# Volume per atom and band gap in a set of crystals that contain gallium

In this example we look at 20 crystals that contain gallium. For each of them the table gives the volume per atom and band gap, all calculated with PBE+D3(BJ) using the unnamed plane-wave code.

```json
[
  {"crystal": "Ga2In2TeSe3", "structure": "Cm", "volume per atom (Å³)": 28.20, "band gap (eV)": 0.33},
  {"crystal": "Ga9In3Te2SeS9", "structure": "P31m", "volume per atom (Å³)": 24.48, "band gap (eV)": 0.84},
  {"crystal": "GaInN2", "structure": "P-4m2", "volume per atom (Å³)": 13.51, "band gap (eV)": 0.28},
  {"crystal": "GaB3P2N2", "structure": "Cm", "volume per atom (Å³)": 10.96, "band gap (eV)": 0.00},
  {"crystal": "GaInTe2", "structure": "P-6m2", "volume per atom (Å³)": 32.61, "band gap (eV)": 0.15},
  {"crystal": "Ga2In2TeS3", "structure": "R3m", "volume per atom (Å³)": 25.70, "band gap (eV)": 0.00},
  {"crystal": "VGaTe4", "structure": "P2/m", "volume per atom (Å³)": 25.58, "band gap (eV)": 0.00},
  {"crystal": "Ga4Se3S3", "structure": "P2/m", "volume per atom (Å³)": 20.45, "band gap (eV)": 0.00},
  {"crystal": "Ga2In2TeSe3", "structure": "R3m", "volume per atom (Å³)": 28.01, "band gap (eV)": 0.00},
  {"crystal": "TaGaTe4", "structure": "P2/m", "volume per atom (Å³)": 27.16, "band gap (eV)": 0.00},
  {"crystal": "NbGaTe4", "structure": "P2/m", "volume per atom (Å³)": 26.96, "band gap (eV)": 0.00},
  {"crystal": "AlGa2In9Te3Se9", "structure": "P31m", "volume per atom (Å³)": 29.82, "band gap (eV)": 0.46},
  {"crystal": "Ga4Te2SeS", "structure": "P3m1", "volume per atom (Å³)": 26.45, "band gap (eV)": 0.25},
  {"crystal": "Al2Ga4Tl6Se9S3", "structure": "Cm", "volume per atom (Å³)": 26.97, "band gap (eV)": 0.21},
  {"crystal": "Ga12Te9Se2S", "structure": "P31m", "volume per atom (Å³)": 28.36, "band gap (eV)": 0.36},
  {"crystal": "Ga3TlGe4Te4", "structure": "Cm", "volume per atom (Å³)": 28.58, "band gap (eV)": 0.00},
  {"crystal": "GaAuS2", "structure": "P3m1", "volume per atom (Å³)": 21.31, "band gap (eV)": 0.00},
  {"crystal": "Li2Ga2TeSe3", "structure": "P3m1", "volume per atom (Å³)": 24.88, "band gap (eV)": 0.00},
  {"crystal": "Ga3AlN4", "structure": "Imm2", "volume per atom (Å³)": 13.07, "band gap (eV)": 1.45},
  {"crystal": "AlGaTeSe", "structure": "P3m1", "volume per atom (Å³)": 27.30, "band gap (eV)": 0.69}
]
```

The volume per atom and the band gap do not seem to follow each other in any clear way for the crystals listed.